The table lists the densities of states near the Fermi level of 11 crystals of space group R3m, calculated with PBE in FLEUR MaX-R8.1. The mean atomic mass follows directly from each formula. Not all of these crystals need be makeable, and calculations of this kind cannot tell. Some exist only on paper.

```
crystal  DOS within 0.2 eV of the Fermi level (states/eV per atom)  mean atomic mass (u)
NbVPC                                                        0.597                    47
GaAuSeS                                                      0.415                    94
HfMoCN                                                       0.394                    75
Al3CuAg                                                      0.304                    50
ZrVCN                                                        0.463                    42
TiWCN                                                        0.335                    64
AuSbTe2                                                      0.613                   143
Al2CuAg                                                      0.297                    56
Si3C                                                         0.190                    24
GePb2C                                                       0.278                   125
VWCN                                                         0.450                    65
```

Sorting by density of states near the Fermi level leaves the mean atomic mass without any clear pattern. The highest density of states near the Fermi level in the table belongs to AuSbTe2, 0.613 states/eV per atom, the lowest to Si3C, 0.190 states/eV per atom. For the 3 crystals that contain vanadium, the mean density of states near the Fermi level is 0.503 states/eV per atom. For the rest it is 0.353 states/eV per atom.